In this table you will find 16 crystals of three elements. I computed their Young's modulus, volume per atom and bulk modulus with LDA, running VASP.

| crystal | structure | Young's modulus (GPa) | volume per atom (Å³) | bulk modulus (GPa) |
|---|---|---|---|---|
| K4SeS | P4/mmm | 25.87 | 32.9 | 22 |
| Al3Sb2As | Imm2 | 83.34 | 26.5 | 62 |
| In2AsP | P3m1 | 78.29 | 26.1 | 65 |
| BaAgAs | P6_3/mmc | 87.32 | 25.9 | 58 |
| SrAgAs | P6_3/mmc | 95.22 | 23.3 | 63 |
| MgCdS2 | P3m1 | 48.64 | 23.0 | 64 |
| Al3As2P | I-4m2 | 109.00 | 21.7 | 80 |
| Al2AsP | P3m1 | 108.15 | 21.3 | 82 |
| SiGeS4 | P-4m2 | 50.80 | 20.4 | 39 |
| BaSrO2 | P-6m2 | 108.60 | 17.6 | 92 |
| W3MoO12 | P4/mmm | 333.47 | 13.6 | 253 |
| Zn2CdO3 | P3m1 | 82.19 | 12.7 | 140 |
| ScInN2 | Pmmn | 303.59 | 11.6 | 208 |
| Hf2CN | P4/mmm | 517.63 | 11.6 | 289 |
| Ta2VN3 | P-6 | 466.22 | 10.3 | 323 |
| Fe3RhN | Pm-3m | 283.51 | 10.1 | 207 |

At one end of the range in Young's modulus stands Hf2CN with 517.63 GPa, at the other K4SeS with 25.87 GPa. If I compare two crystals from the table, the one with the higher bulk modulus more often than not has the higher Young's modulus.

I would point to In2AsP and BaAgAs as a case that goes against this. Although In2AsP has the higher bulk modulus (65 GPa, compared with 58 GPa), its Young's modulus (78.29 GPa) is lower than that of BaAgAs (87.32 GPa). Another exception I want to point out is Zn2CdO3 against SrAgAs: Zn2CdO3 has the higher bulk modulus (140 GPa versus 63 GPa), but its Young's modulus of 82.19 GPa is lower than the 95.22 GPa of SrAgAs. Splitting the table into the 4 crystals that contain nitrogen and the rest, I find mean values of Young's modulus of 392.74 GPa and 100.91 GPa.